Computed minimum direct gap and mean nearest-neighbour distance of selected films that contain arsenic

For 8 films that contain arsenic, the table reports the minimum direct gap and mean nearest-neighbour distance, computed at the PBEsol level in VASP.

```
crystal	crystal structure	film	minimum direct gap (eV)	mean nearest-neighbour distance (Å)
Al3SbAs2(100)	Imm2	4.1 Å	1.78	2.444
BeSiAs2(110)	I-42d	3.8 Å	1.43	2.232
BaAgAs(11-20)	P6_3/mmc	9.1 Å	0.48	2.774
Ga3SbAs2(010)	Imm2	12.3 Å	0.65	2.483
AlIn4Sb3As2(010)	Cm	8.9 Å	0.94	2.624
InAs(11-20)	wurtzite	12.9 Å	0.70	2.617
AlGaInAs3(100)	–	8 Å, As at the surface	1.11	2.477
AlGa2As2P(010)	Cm	5.9 Å	0.71	2.381
```

As a tendency, the minimum direct gap is smaller for crystals whose mean nearest-neighbour distance is larger. One case that departs from this is AlIn4Sb3As2(010), whose mean nearest-neighbour distance of 2.624 Å exceeds the 2.483 Å of Ga3SbAs2(010), while its minimum direct gap of 0.94 eV is larger than the 0.65 eV of Ga3SbAs2(010). Of the crystals listed, Al3SbAs2(100) has the largest minimum direct gap (1.78 eV) and BaAgAs(11-20) the smallest (0.48 eV).